The table lists the Poisson's ratio, elastic constant C12 and density of states near the Fermi level of 8 crystals with the Heusler structure, calculated with r2SCAN+rVV10 in VASP.

| crystal | Poisson's ratio | C12 (GPa) | DOS within 0.2 eV of the Fermi level (states/eV per atom) |
|---|---|---|---|
| Lu2MgAl | 0.224 | 51 | 0.503 |
| Lu2MgGa | 0.250 | 49 | 0.541 |
| TaAlRu2 | 0.260 | 159 | 0.016 |
| Lu2MgIn | 0.303 | 59 | 0.614 |
| TiAlRu2 | 0.306 | 161 | 0.854 |
| AlRu2Mo | 0.335 | 220 | 0.905 |
| Al2AuPd | 0.382 | 153 | 0.196 |
| AlRu2W | 0.429 | 282 | 1.005 |

AlRu2W has the highest elastic constant C12 in the table, 282 GPa, and Lu2MgGa has the lowest, 49 GPa. Crystals with a higher elastic constant C12 mostly have a higher Poisson's ratio as well.

The tendency does not hold for TiAlRu2 and Al2AuPd. Although the elastic constant C12 of TiAlRu2 is higher (161 GPa against 153 GPa), its Poisson's ratio is lower (0.306 against 0.382). The 3 crystals that contain lutetium have a mean elastic constant C12 of 53 GPa, while the others have one of 195 GPa.